## Computed minimum direct gap and density of crystals that contain boron

For 18 crystals that contain boron, PBEsol+D3 calculations in SIESTA yield the minimum direct gap and density shown in the table. The mean atomic mass column reflects the formula of each crystal, not a computed value.

| crystal | minimum direct gap (eV) | density (g/cm³) | mean atomic mass (u) |
|---|---|---|---|
| MgB2I8 (P-3m1) | 0.779 | 4.3 | 96.47 |
| Ga3BAs4 (P-43m) | 1.097 | 5.4 | 64.96 |
| MgB2Br8 (P-3m1) | 2.028 | 3.6 | 62.29 |
| B4Sb3As (I-42m) | 0.868 | 6.0 | 60.43 |
| GaBAs2 (R3m) | 0.475 | 5.3 | 57.59 |
| Al3BAs4 (P-43m) | 1.232 | 4.0 | 48.93 |
| BaB2S4 (Cc) | 2.496 | 3.4 | 41.03 |
| AlIn2BN4 (I-4) | 1.638 | 6.0 | 40.43 |
| GaBP2 (P3m1) | 1.064 | 3.8 | 35.62 |
| BSbO4 (P6_422) | 1.962 | 3.7 | 32.76 |
| MgB2Cl8 (P-3m1) | 3.342 | 2.1 | 29.96 |
| Al2BP3 (P3m1) | 1.222 | 2.5 | 26.28 |
| BP (zinc blende) | 3.400 | 3.0 | 20.89 |
| Al3BN4 (P-43m) | 3.220 | 3.3 | 18.47 |
| SiBPN4 (R3) | 4.422 | 2.5 | 17.99 |
| BPO4 (I-4) | 8.037 | 2.9 | 17.63 |
| AlBN2 (P-4m2) | 2.934 | 3.4 | 16.45 |
| BN (zinc blende) | 8.871 | 3.5 | 12.41 |

The mean atomic mass and the minimum direct gap mostly move in opposite directions across the table. The trend fails for MgB2Br8 against GaBP2: MgB2Br8 leads in mean atomic mass (62.29 u against 35.62 u), but its minimum direct gap is larger (2.028 eV against 1.064 eV).

Moving one element down its group, the minimum direct gap falls at each step: MgB2Cl8 3.342 eV, MgB2Br8 2.028 eV, MgB2I8 0.779 eV. Crystals that contain arsenic, 4 in all, average 0.918 eV in minimum direct gap, against 3.244 eV for the remainder.